Listed here are 7 crystals with the wurtzite structure together with their minimum direct gap, density, c/a ratio and lattice parameter a, each obtained from an r2SCAN calculation in the unnamed plane-wave code.

```
crystal  minimum direct gap (eV)  density (g/cm³)    c/a  a (Å)
AlN                          4.9              3.3  1.602   3.11
BeO                          8.6              3.0  1.624   2.69
GaN                          2.4              6.1  1.628   3.18
CdSe                         1.1              5.5  1.631   4.34
ZnS                          2.8              4.1  1.641   3.81
SiC                          4.5              3.2  1.642   3.08
SiGe                         0.8              3.9  1.653   3.90
```

In general, the density tends to be higher where the lattice parameter a is larger, though not in every case. SiGe goes against this trend. Its lattice parameter a is larger than that of GaN, 3.90 Å against 3.18 Å. Yet its density is lower, 3.9 g/cm³ against 6.1 g/cm³.